Point defects in crystals that contain germanium: distance to the site's neighbours and change in volume per atom

PBE calculations in GPAW supplied the distance to the site's neighbours and change in volume per atom of the 15 point defects in crystals that contain germanium in the following table.

```
crystal     crystal structure                      defect  mean distance to neighbours (Å)  change in volume (%)
Si7GeC6                    Cm                    7.14% Al                             2.04                  1.16
SiGe5                      R3  As-doped, cell of 24 atoms                             2.55                  1.59
Ru5Si4Ge                 R-3m                      25% Al                             2.58                  0.66
Li2CdGeSe4              I-42m  Zn-doped, cell of 40 atoms                             2.52                 −1.19
Hf5Ge3               P6_3/mcm                    8.33% Al                             2.94                  0.38
Si3Ge3Sn2                  Cm                    16.7% As                             2.63                  1.78
Si9Ge                     R3m   P-doped, cell of 30 atoms                             2.36                 −0.82
Co4Si3Ge                   R3  Ni-doped, cell of 32 atoms                             2.58                  0.22
Ge3Sn                    P3m1                      25% Ga                             2.49                 −2.96
Si5Ge                    C2/m  Sb-doped, cell of 24 atoms                             2.60                  1.42
Ge3N4                  P6_3/m  In-doped, cell of 28 atoms                             2.06                  3.38
GeC               zinc blende   B-doped, cell of 32 atoms                             2.03                  1.05
Ti2SiGe                  Pmmm                    12.5% Al                             2.81                  0.28
SiGe3                    P3m1  In-doped, cell of 32 atoms                             2.56                  1.52
SiGe2Sn                  P3m1  Al-doped, cell of 32 atoms                             2.49                 −1.61
```

No clear relation between the change in volume per atom and the distance to the site's neighbours appears in this table. No crystal in the table exceeds In-doped Ge3N4 in change in volume per atom (3.38 %), and none falls below Ge3Sn with 25% Ga (−2.96 %). A mean change in volume per atom of −0.93 % is found for the 3 crystals that contain tin, and of 0.80 % for the rest.